**Table of band gap, mean nearest-neighbour distance, electron affinity and surface energy for films that contain aluminium**

For 10 films that contain aluminium we computed the band gap, mean nearest-neighbour distance, electron affinity and surface energy with PBEsol in VASP, and the results are collected in the table.

```
crystal             crystal structure    film  band gap (eV)  mean nearest-neighbour distance (Å)  electron affinity (eV)  surface energy (J/m²)
Al2Si2O7(001)                    C2/c   4.4 Å            3.8                                1.631                   2.497                   1.53
Al2GaN3(100)                   Cmc2_1  14.1 Å            2.8                                1.869                   3.128                   2.40
InAlN2(110)                     I-42d  10.0 Å            1.0                                1.922                   4.366                   1.92
ScAlN2(11-20)                    R-3m   6.1 Å            1.2                                1.937                   2.661                   2.66
AlInCdO4(11-20)                   R3m   5.0 Å            1.0                                1.942                   4.705                   1.09
Al4GaAsP4(010)                     Cm   3.9 Å            2.0                                2.305                   3.843                   0.75
Al2Ga2InP5(11-20)                 R3m   3.9 Å            1.9                                2.312                   3.815                   0.69
Al4GaP5(11-20)                    R3m   5.8 Å            0.4                                2.340                   5.226                   1.03
Al3In2As5(100)                   Imm2   8.3 Å            1.1                                2.480                   4.143                   0.68
Al3Ga2Sb4As(11-20)                R3m   8.6 Å            0.7                                2.589                   4.173                   0.59
```

Sorted from the largest electron affinity to the smallest electron affinity, the list starts with Al4GaP5(11-20) at 5.226 eV and ends with Al2Si2O7(001) at 2.497 eV. Most crystals with a larger band gap show a smaller electron affinity, but this holds as a tendency rather than a rule. The tendency does not hold for Al4GaAsP4(010) and ScAlN2(11-20). The band gap of Al4GaAsP4(010) is larger, 2.0 eV compared with 1.2 eV, but its electron affinity, 3.843 eV, is larger than that of ScAlN2(11-20), 2.661 eV.